## Computed formation energy, volume per atom and band gap in crystals that contain silver

The table below lists the formation energy, volume per atom and band gap of 8 crystals that contain silver. I calculated all values with BEEF-vdW in VASP.

```
crystal        structure  formation energy (eV/atom)  volume per atom (Å³)  band gap (eV)
Ga2CuAgTe2SeS         P1                     -0.3719                 26.65           0.22
ZnAg2SnSe3S           Cm                     -0.3679                 26.98           0.00
AgAuBi8             C222                      0.0723                 31.99           0.00
AgGaS2             I-42d                     -0.5696                 22.63           1.08
AgPtMo6             Pm-3                      0.1720                 16.00           0.00
Y2CuAgO4           P-3m1                     -2.4335                 16.49           1.92
Ag4TeSe5            I4/m                     -0.0254                 23.22           0.00
TiAlAgTe4            I-4                     -0.3681                 34.27           0.66
```

As a rule, where the formation energy is higher, the band gap is smaller. There are exceptions, such as TiAlAgTe4 and Ga2CuAgTe2SeS: TiAlAgTe4 has the higher formation energy (-0.3681 eV/atom against -0.3719 eV/atom), yet its band gap is larger (0.66 eV against 0.22 eV).